### Minimum direct gap, ionisation energy and mean nearest-neighbour distance of films that contain lead

We calculated minimum direct gap, ionisation energy and mean nearest-neighbour distance for 9 films that contain lead. All values come from LDA calculations carried out in Quantum ESPRESSO.

| crystal | crystal structure | film | minimum direct gap (eV) | ionisation energy (eV) | mean nearest-neighbour distance (Å) |
|---|---|---|---|---|---|
| PbS(001) | rock salt | 11.7 Å | 1.05 | 4.598 | 2.712 |
| Pb5SeS4(100) | I4/mmm | 4.2 Å | 1.75 | 5.019 | 2.695 |
| SnPb4Se5(100) | I4/mmm | 4.3 Å | 1.31 | 4.878 | 2.774 |
| PbClF(100) | P4/nmm | 8.0 Å | 3.72 | 6.829 | 2.505 |
| Pb2SeS(010) | C2/m | 8.4 Å | 1.10 | 4.830 | 2.749 |
| ZrPbS3(010) | Pnma | 7.4 Å | 1.52 | 6.130 | 2.450 |
| PbF2(111) | fluorite | 17.0 Å | 4.16 | 6.670 | 2.454 |
| WPbO4(001) | I4_1/a | 5.8 Å | 2.68 | 6.280 | 1.921 |
| Pb2TeSe(11-20) | R-3m | 8.8 Å | 0.84 | 4.923 | 2.877 |

In mean nearest-neighbour distance, the table spans from WPbO4(001), at 1.921 Å, up to Pb2TeSe(11-20), at 2.877 Å. On the whole, mean nearest-neighbour distance and minimum direct gap move in opposite directions here: where the mean nearest-neighbour distance is larger, the minimum direct gap is mostly smaller.

A departure from this pattern is seen for SnPb4Se5(100) and PbS(001). Their mean nearest-neighbour distances are 2.774 Å and 2.712 Å, so SnPb4Se5(100) has the larger mean nearest-neighbour distance, but the minimum direct gaps are 1.31 eV and 1.05 eV, so the minimum direct gap of SnPb4Se5(100) is larger. Here, too, the tendency does not hold. For PbClF(100), the mean nearest-neighbour distance is larger than for ZrPbS3(010) (2.505 Å and 2.450 Å), whereas the minimum direct gap is larger (3.72 eV and 1.52 eV).